This table holds calculated volume per atom and density for 11 crystals of space group Pnma. The method is PET-OMAD-S+D3(BJ), and the program is UPET. Mean atomic mass comes straight from the formula, not from the calculations.

```
crystal,volume per atom (Å³),density (g/cm³),mean atomic mass (u)
Li3VO4,10.3,2.736,17
CsPbCl3,30.6,4.853,89
CuSbS2,19.1,5.418,62
CuSbSe2,21.9,6.518,86
CuSbTe2,26.6,6.884,110
SrSnS3,21.2,4.735,61
WTeSe,21.2,10.208,130
ScHO2,9.4,3.435,19
H4CSN2,10.2,1.550,10
N2O,15.9,1.528,15
NaTaO3,11.5,7.270,50
```

Crystals with a higher mean atomic mass mostly have a higher density too. NaTaO3 and CsPbCl3 are one counterexample. The mean atomic mass of CsPbCl3 (89 u) is higher than that of NaTaO3 (50 u), but the density of CsPbCl3 (4.853 g/cm³) is lower than that of NaTaO3 (7.270 g/cm³).

Why is CsPbCl3 less dense than NaTaO3 when its atoms are heavier? Density is mean atomic mass divided by volume per atom, and the volume per atom of CsPbCl3 is 30.6 Å³, against 11.5 Å³ for NaTaO3. That larger volume decides it. The density ranges from 1.528 g/cm³ for N2O up to 10.208 g/cm³ for WTeSe. CuSbS2 5.418 g/cm³, CuSbSe2 6.518 g/cm³, CuSbTe2 6.884 g/cm³. Going down the group, the density rises at each step.